The table below lists the maximum gap near the Fermi level and distance to the site's neighbours of 11 point defects in crystals that contain arsenic, as calculated with PBEsol in VASP.

```
crystal       crystal structure                      defect  max. gap near the Fermi level (eV)  mean distance to neighbours (Å)
LiAsO3                      R-3   N-doped, cell of 40 atoms                                2.15                            1.953
Al3Ga4SbAs6               I-4m2                     8.33% C                                0.64                            2.023
Al2Ga2AsP3                 Fmm2  Ge-doped, cell of 32 atoms                                1.15                            2.413
Al3As2P                    P3m1  Ge-doped, cell of 24 atoms                                0.99                            2.465
AlAs                   wurtzite  Se-doped, cell of 36 atoms                                1.45                            2.543
Al3In2AsP4                 Imm2  Cd-doped, cell of 30 atoms                                1.25                            2.544
Al6Sb3As2P                 P31m  Ga-doped, cell of 36 atoms                                0.26                            2.558
Al4Ga2Sb3As3                 Cm                    11.1% Se                                0.46                            2.567
Al2In3As5                  Imm2  Mg-doped, cell of 30 atoms                                0.38                            2.571
Al3AsP2                    P3m1  Sn-doped, cell of 54 atoms                                0.62                            2.590
AlGaInAs3                  Imm2                    6.67% Se                                0.34                            2.637
```

The largest maximum gap near the Fermi level in the table was that of N-doped LiAsO3 (2.15 eV), and the smallest was that of Ga-doped Al6Sb3As2P (0.26 eV). The table showed a tendency for the distance to the site's neighbours to be smaller in crystals where the maximum gap near the Fermi level was larger.

Compared with Al3Ga4SbAs6 with 8.33% C, Se-doped AlAs had a larger maximum gap near the Fermi level, 1.45 eV against 0.64 eV, and yet a larger distance to the site's neighbours, 2.543 Å against 2.023 Å, contrary to the tendency. Another such case was found for Sn-doped Al3AsP2 and Ga-doped Al6Sb3As2P. Of the two, Sn-doped Al3AsP2 had the larger maximum gap near the Fermi level, at 0.62 eV compared with 0.26 eV for Ga-doped Al6Sb3As2P, but its distance to the site's neighbours was larger, at 2.590 Å against 2.558 Å. Splitting the table gave a mean maximum gap near the Fermi level of 0.45 eV for the 3 crystals that contain antimony and of 1.04 eV for the others.